The table below lists the longitudinal speed of sound and maximum zone-centre phonon frequency without LO shift of 9 crystals of space group Imm2, as calculated with SevenNet-0+D3(BJ) in SevenNet.

```
crystal     longitudinal speed of sound (km/s)  max. phonon at Γ, no LO shift (cm⁻¹)
Hf2SiGeO8                                6.649                                857.52
Ti2SiGeO8                                9.141                                836.27
Zr2SiSnO8                                7.514                                811.09
AlInCu2O4                                5.967                                742.71
TaNbN2                                   6.872                                562.77
Al2Ga2InP5                               5.721                                412.06
Mg5SeS4                                  5.882                                352.28
TaNbP2                                   5.969                                340.43
Cd2HgSeS2                                3.363                                274.97
```

- Of the crystals in the table, Ti2SiGeO8 has the highest longitudinal speed of sound, at 9.141 km/s, and Cd2HgSeS2 the lowest longitudinal speed of sound, at 3.363 km/s.
- In general, a higher maximum zone-centre phonon frequency without LO shift goes along with a higher longitudinal speed of sound in these crystals, with some exceptions.
- The comparison between Hf2SiGeO8 and Zr2SiSnO8 departs from this pattern, since Hf2SiGeO8 has the higher maximum zone-centre phonon frequency without LO shift, 857.52 cm⁻¹ against 811.09 cm⁻¹, while its longitudinal speed of sound is lower, 6.649 km/s against 7.514 km/s.
- Averaged over the 3 crystals that contain silicon, the longitudinal speed of sound is 7.768 km/s. For the rest of the table the mean is 5.629 km/s.